We calculated the mean nearest-neighbour distance, minimum optical phonon frequency and maximum zone-centre phonon frequency without LO shift for 9 crystals of the Cu3Au type, using PET-OMat-S in UPET 0.3.1, and collected the results in the table that follows. The mean atomic mass isn't a result of the calculations. It follows directly from the formula.

| crystal | mean nearest-neighbour distance (Å) | mean atomic mass (u) | min. optical phonon at Γ (cm⁻¹) | max. phonon at Γ, no LO shift (cm⁻¹) |
|---|---|---|---|---|
| Sr3Ca | 4.18 | 75.7 | 77 | 119.2 |
| Mg3Mn | 3.03 | 32.0 | 157 | 277.8 |
| Pt3Sn | 2.87 | 176.0 | 80 | 166.5 |
| CuAg3 | 2.85 | 96.8 | 99 | 172.6 |
| TaIr3 | 2.77 | 189.4 | 121 | 168.8 |
| Cu3Au | 2.66 | 96.9 | 115 | 208.0 |
| Ni3Ge | 2.52 | 62.2 | 165 | 286.5 |
| FeNi3 | 2.50 | 58.0 | 202 | 278.0 |
| Ni3P | 2.46 | 51.8 | 138 | 308.2 |

On the whole, the larger the mean nearest-neighbour distance, the lower the maximum zone-centre phonon frequency without LO shift, as a rule rather than without fail. Compare Mg3Mn with TaIr3. The mean nearest-neighbour distance is larger for Mg3Mn (3.03 Å against 2.77 Å), but the maximum zone-centre phonon frequency without LO shift of Mg3Mn is higher (277.8 cm⁻¹ against 168.8 cm⁻¹). If you run down the column, Sr3Ca has the largest mean nearest-neighbour distance at 4.18 Å, and Ni3P has the smallest at 2.46 Å.